Calculations with PBEsol in VASP gave the substitution energy, distance to the site's neighbours and change in volume per atom of 10 arsenic-doped crystals, which the table reports.

\begin{tabular}{lrrrrr}
\hline
crystal & crystal structure & defect & substitution energy (eV) & mean distance to neighbours (Å) & change in volume (\%) \\
\hline
AuSb2 & Pa-3 & As-doped, cell of 24 atoms & 0.22 & 2.6774 & -1.24 \\
Ta2O5 & Pbam & As-doped, cell of 28 atoms & 5.55 & 2.5777 & 3.67 \\
MgTe & wurtzite & As-doped, cell of 36 atoms & 2.10 & 2.5746 & -1.18 \\
NbP & I4\_1md & As-doped, cell of 36 atoms & 0.79 & 2.5676 & 0.57 \\
Si3Ge5 & P-43m & As-doped, cell of 32 atoms & 0.57 & 2.5058 & 0.55 \\
MgZn2S3 & P3m1 & As-doped, cell of 48 atoms & 3.31 & 2.4924 & 0.65 \\
Si5Sn & P3m1 & As-doped, cell of 24 atoms & -0.17 & 2.4215 & -2.50 \\
Cu2ZnSnS4 & I-42m & As-doped, cell of 32 atoms & 1.30 & 2.4080 & 0.81 \\
CoPdSi & P-62m & As-doped, cell of 27 atoms & 0.78 & 2.3914 & 0.77 \\
NiWP & P-62m & As-doped, cell of 27 atoms & 1.41 & 2.2780 & 1.15 \\
\hline
\end{tabular}

Ordering the crystals by change in volume per atom shows that the substitution energy is generally higher where the change in volume per atom is larger. As-doped CoPdSi and As-doped MgTe depart from this tendency. The change in volume per atom of As-doped CoPdSi is larger (0.77 % against -1.18 %), but its substitution energy is lower (0.78 eV against 2.10 eV). Likewise, As-doped Cu2ZnSnS4 has a larger change in volume per atom than As-doped MgZn2S3 (0.81 % against 0.65 %) and still shows a lower substitution energy (1.30 eV against 3.31 eV). Of all entries, As-doped Ta2O5 has the largest change in volume per atom (3.67 %) and As-doped Si5Sn the smallest change in volume per atom (-2.50 %). Only neutral defects are considered. Atoms removed or added are exchanged with the pure elements.